Using UPET 0.3.1 with PET-MAD-S 1.6, shear modulus and volume per atom were calculated for 11 crystals of three elements. The table gives the results.

```
crystal    structure  shear modulus (GPa)  volume per atom (Å³)
NbMo3N4        P-3m1               176.62                  10.2
NbW3C4         Pm-3m               126.34                  10.6
WMo3N4          Fmm2               116.67                  10.1
TiAl6Mo         Cmmm                98.25                  15.2
Ga5InN6           Cm                96.88                  12.0
GaBP2         Pmc2_1                85.66                  15.6
Si2Ge3Sn      Cmc2_1                43.58                  23.5
Ag3Au3Sn2     Pmn2_1                15.26                  19.2
YMgAg          P-62m                14.82                  23.3
Cd4Te3Se       P-43m                13.55                  33.6
Ag3AsSe4      Pmn2_1                11.37                  25.2
```

In general, the shear modulus falls as the volume per atom rises, with a few departures. Not every pair fits. NbMo3N4 has 10.2 Å³ for the volume per atom and WMo3N4 has 10.1 Å³, but the shear modulus of NbMo3N4 (176.62 GPa) is higher than that of WMo3N4 (116.67 GPa). Between WMo3N4 (10.1 Å³) and Cd4Te3Se (33.6 Å³) lies the whole spread of volume per atom in this table.